I computed the change in volume per atom and distance to the site's neighbours for 16 point defects in crystals that contain sulfur with PBE+D3(BJ), using the unnamed code, and collect the results in the following table.

| crystal | crystal structure | defect | change in volume (%) | mean distance to neighbours (Å) |
|---|---|---|---|---|
| WSeS | Pm | 12.5% Bi | 3.962 | 2.862 |
| ZrPtSe2S2 | P-3m1 | P-doped, cell of 48 atoms | -1.008 | 2.555 |
| TaMoTeS3 | P3m1 | V-doped, cell of 24 atoms | -1.264 | 2.404 |
| TaMoS4 | P-6m2 | 14.3% Sb | 1.481 | 2.576 |
| SiS2 | P2_1/c | B-doped, cell of 36 atoms | -1.916 | 1.934 |
| SnSeS | P-3m1 | 12.5% Ta, −0.8% biaxial strain in the (0001) plane | -0.238 | 2.546 |
| PtS2 | CdI2 type | P-doped, −0.8% biaxial strain in the (0001) plane, cell of 27 atoms | -3.411 | 2.391 |
| WMoSe2S2 | P-6m2 | As-doped, cell of 24 atoms | -0.188 | 2.535 |
| NbSbS4 | P-6m2 | 14.3% W | -0.245 | 2.443 |
| TaWSe2S2 | P3m1 | Bi-doped, cell of 24 atoms | 1.558 | 2.904 |
| TaSeS | P3m1 | I-doped, cell of 36 atoms | 1.545 | 2.809 |
| Pt2Se3S | P3m1 | 8.33% Sb | 1.072 | 2.638 |
| HfTaSeS3 | P3m1 | Y-doped, cell of 24 atoms | 0.748 | 2.628 |
| TaMoSe2S2 | P3m1 | Bi-doped, cell of 24 atoms | 1.399 | 2.890 |
| NbMoS4 | P-6m2 | 6.25% N, +3% biaxial strain in the (0001) plane | -0.349 | 2.031 |
| SnS2 | CdI2 type | Hf-doped, cell of 27 atoms | 0.150 | 2.569 |

The distance to the site's neighbours is largest for Bi-doped TaWSe2S2, with 2.904 Å, and smallest for B-doped SiS2, with 1.934 Å. In most cases, the crystal with the larger change in volume per atom also has the larger distance to the site's neighbours. I note an exception in TaMoS4 with 14.3% Sb and Pt2Se3S with 8.33% Sb: TaMoS4 with 14.3% Sb has the larger change in volume per atom (1.481 %, against 1.072 % for Pt2Se3S with 8.33% Sb), while its distance to the site's neighbours of 2.576 Å is smaller than the 2.638 Å of Pt2Se3S with 8.33% Sb. The mean distance to the site's neighbours is 2.707 Å among the 9 crystals that contain selenium and 2.335 Å among the others.